# Data brief: density of states near the Fermi level and maximum atomic spin moment of films with (11-20) faces

The density of states near the Fermi level and maximum atomic spin moment of 7 films with (11-20) faces were computed at the r2SCAN level with the unnamed code. The table below gives the results. All structures were taken from prior relaxations with LDA.

| crystal | crystal structure | film | DOS within 0.2 eV of the Fermi level (states/eV per atom) | max. spin moment of an atom (μB) |
|---|---|---|---|---|
| CoPt(11-20) | R-3m | 9.3 Å | 0.974 | 2.1 |
| Co2NiPt3(11-20) | – | 8 Å, Ni at the surface | 0.912 | 2.1 |
| Co2Pt3Ir(11-20) | – | 8 Å, Ir at the surface | 0.908 | 2.1 |
| FeCo2Pt3(11-20) | – | 8 Å, Fe at the surface | 0.804 | 3.3 |
| MnMoN2(11-20) | P6_3/mmc | 4.2 Å | 0.611 | 2.4 |
| CaMn2AsP(11-20) | P3m1 | 7.5 Å | 0.578 | 3.0 |
| NaFeO2(11-20) | R-3m | 8.6 Å | 0.410 | 3.6 |

The maximum atomic spin moment mostly fell as the density of states near the Fermi level rose across the table. FeCo2Pt3(11-20) and MnMoN2(11-20) went against this tendency. FeCo2Pt3(11-20) had the higher density of states near the Fermi level (0.804 states/eV per atom against 0.611 states/eV per atom), yet its maximum atomic spin moment (3.3 μB) was larger than that of MnMoN2(11-20) (2.4 μB). The mean maximum atomic spin moment was 2.4 μB for the 4 crystals that contain platinum and 3.0 μB for all other entries.